The table below lists the mean nearest-neighbour distance and elastic constant C12 of 6 crystals that contain copper, all calculated with PBE+D4 in CP2K.

```
crystal,structure,mean nearest-neighbour distance (Å),C12 (GPa)
CuI,wurtzite,2.617,39.0
Cu2Se,antifluorite,2.493,97.7
CuSe,zinc blende,2.363,75.2
CuCl,wurtzite,2.301,46.6
Cu2S,antifluorite,2.383,104.8
Cu2Te,antifluorite,2.649,86.2
```

At one end of the range sits Cu2S, whose elastic constant C12 is 104.8 GPa, and at the other end sits CuI, with 39.0 GPa. Across this set, knowing the mean nearest-neighbour distance of a crystal says little about its elastic constant C12. Averaged over the 3 crystals that have the antifluorite structure, the elastic constant C12 is 96.2 GPa, whereas the remaining crystals average 53.6 GPa. Along Cu2S 104.8 GPa, Cu2Se 97.7 GPa, Cu2Te 86.2 GPa, with only one element changing down its group, the elastic constant C12 goes down each time.